**Computed band gaps of crystals that contain oxygen**

I ran WC calculations in GPAW for 10 crystals that contain oxygen, and the table gives the resulting band gaps. Structural relaxation was carried out separately, with PBE, prior to these calculations. Unlike the other columns, the mean atomic mass is taken from the formula rather than from any calculation.

\begin{tabular}{lrrr}
\hline
crystal & structure & band gap (eV) & mean atomic mass (u) \\
\hline
Na2Si2O5 & Ccc2 & 4.41 & 20.2 \\
ScAlO3 & C2/m & 3.97 & 24.0 \\
SiGe3O8 & Immm & 1.81 & 31.2 \\
Mn2O3 & R-3c & 0.00 & 31.6 \\
ZrHfNb2O8 & Pm & 0.00 & 48.6 \\
HfMoO5 & Pm & 0.47 & 50.6 \\
TeO2 & P2\_12\_12\_1 & 2.84 & 53.2 \\
Ba2TiSnO6 & Pmm2 & 1.72 & 53.7 \\
Ba2WMoO8 & I-4 & 4.06 & 56.9 \\
HfSnO4 & I4\_1/amd & 2.35 & 60.2 \\
\hline
\end{tabular}

Comparing the mean atomic mass with the band gap across the table, no consistent relation emerges. SiGe3O8 and Mn2O3 are practically equal in mean atomic mass (31.2 u, 31.6 u) yet differ clearly in band gap (1.81 eV, 0.00 eV).